The table lists the longitudinal speed of sound and lattice parameter a of 12 crystals with the cubic perovskite structure. All values were calculated with PBE in Quantum ESPRESSO.

```
crystal	longitudinal speed of sound (km/s)	a (Å)
CsHgCl3	3.01	5.40
CsCdF3	3.99	4.55
KMnF3	5.47	4.25
HfPbO3	5.27	4.15
BaRuO3	6.03	4.05
GeSnO3	6.48	4.05
BaTiO3	7.17	4.03
MgSnO3	7.15	4.02
SrTiO3	7.91	3.94
CaTiO3	9.01	3.88
MgTiO3	9.19	3.83
AlInO3	6.89	3.72
```

The lattice parameter a is largest for CsHgCl3 and smallest for AlInO3. The values are 5.40 Å and 3.72 Å. In most cases, the longitudinal speed of sound is lower where the lattice parameter a is larger. This is a tendency, not a rule. The trend does not hold for SrTiO3 and AlInO3. Lattice parameter a: 3.94 Å for SrTiO3, 3.72 Å for AlInO3. Longitudinal speed of sound: 7.91 km/s for SrTiO3, 6.89 km/s for AlInO3. So SrTiO3 has the larger lattice parameter a, but its longitudinal speed of sound is higher.